Calculated volume per atom and formation energy for crystals of space group P4/mcc

Here are 13 crystals of space group P4/mcc with their volume per atom and formation energy. The values come from PBEsol calculations run in GPAW. Mean atomic mass is just worked out from the formula, so it isn't a computed result like the other columns.

<table>
<tr><th>crystal</th><th>mean atomic mass (u)</th><th>volume per atom (Å³)</th><th>formation energy (eV/atom)</th></tr>
<tr><td>Sr2HfTiO6</td><td>49.76</td><td>12.7</td><td>-3.30</td></tr>
<tr><td>Sr2ZrTiO6</td><td>41.03</td><td>12.8</td><td>-3.29</td></tr>
<tr><td>Ta4BC</td><td>124.44</td><td>13.1</td><td>-0.39</td></tr>
<tr><td>Sr2HfSnO6</td><td>56.84</td><td>13.4</td><td>-2.88</td></tr>
<tr><td>Sr2ZrHfO6</td><td>54.09</td><td>13.6</td><td>-3.40</td></tr>
<tr><td>Nb4CoP</td><td>76.92</td><td>15.2</td><td>-0.52</td></tr>
<tr><td>Ta4CoP</td><td>135.62</td><td>15.3</td><td>-0.53</td></tr>
<tr><td>Hf4NiP</td><td>133.94</td><td>17.4</td><td>-0.70</td></tr>
<tr><td>Hf4CoP</td><td>133.98</td><td>17.5</td><td>-0.67</td></tr>
<tr><td>TaSe4</td><td>99.37</td><td>22.1</td><td>-0.55</td></tr>
<tr><td>TaTe4</td><td>138.27</td><td>28.5</td><td>-0.27</td></tr>
<tr><td>SbTe4</td><td>126.43</td><td>30.8</td><td>0.05</td></tr>
<tr><td>TaI4</td><td>137.71</td><td>44.0</td><td>-0.59</td></tr>
</table>

Crystals with a higher mean atomic mass mostly have a larger volume per atom as well, though not in every case. Ta4CoP and TaSe4 go against it. The mean atomic mass of Ta4CoP is higher than that of TaSe4 (135.62 u and 99.37 u), but the volume per atom of Ta4CoP is smaller: 15.3 Å³ compared with 22.1 Å³. Taking the 4 crystals that contain oxygen as one group, their mean volume per atom is 13.1 Å³, while the other crystals average 22.7 Å³.